For 6 crystals that contain indium, the Fermi velocity and formation energy were calculated with LDA, using CP2K, and are summarised in the table.

| crystal | mean Fermi velocity (×10⁵ m/s) | formation energy (eV/atom) |
|---|---|---|
| In2PN (R-3m) | 7.19 | 0.131 |
| GaInSbN (P4/mmm) | 6.87 | 0.548 |
| InSb (P4/mmm) | 9.96 | 0.104 |
| GaInSe2 (P4/mmm) | 8.24 | -0.425 |
| AlInPI (P4mm) | 6.31 | -0.138 |
| InBi (Immm) | 11.83 | 0.007 |

The formation energy and the Fermi velocity do not appear to be related in any clear way here. The highest formation energy in the table is found for GaInSbN (0.548 eV/atom), the lowest for GaInSe2 (-0.425 eV/atom).